## Crystals that contain nitrogen: calculated Fermi velocity and density of states near the Fermi level

The table lists the Fermi velocity and density of states near the Fermi level of 13 crystals that contain nitrogen, calculated with PBEsol in PySCF. The crystal structures were relaxed beforehand with a different method, PBE. Values of mean atomic mass follow from each formula and are not outputs of the calculations.

| crystal | mean Fermi velocity (×10⁵ m/s) | DOS within 0.2 eV of the Fermi level (states/eV per atom) | mean atomic mass (u) |
|---|---|---|---|
| ZrTiN2 (P-6m2) | 4.2 | 0.28 | 41.78 |
| NbVCN (P3m1) | 3.6 | 0.51 | 42.47 |
| Cu2NCl (P-4m2) | 3.6 | 0.45 | 44.14 |
| ZrN (rock salt) | 10.4 | 0.33 | 52.62 |
| ZrNbN2 (P4/mmm) | 8.4 | 0.44 | 53.04 |
| NbN (NiAs type) | 4.6 | 0.20 | 53.46 |
| NbN (wurtzite) | 3.3 | 0.29 | 53.46 |
| Cu2IN (P-4m2) | 3.1 | 0.70 | 67.00 |
| HfN (wurtzite) | 4.1 | 0.69 | 96.25 |
| HfN (rock salt) | 11.0 | 0.30 | 96.25 |
| HfN (WC type) | 3.4 | 0.78 | 96.25 |
| HfN (zinc blende) | 7.8 | 0.31 | 96.25 |
| HfWN2 (P-6m2) | 2.7 | 0.29 | 97.59 |

Of all entries, HfN (rock salt) has the highest Fermi velocity, 11.0 ×10⁵ m/s, and HfWN2 the lowest, 2.7 ×10⁵ m/s. Across the table, knowing the density of states near the Fermi level of a crystal says little about its Fermi velocity. Averaged over the 3 crystals that contain zirconium, the Fermi velocity is 7.7 ×10⁵ m/s, compared with 4.7 ×10⁵ m/s for the rest.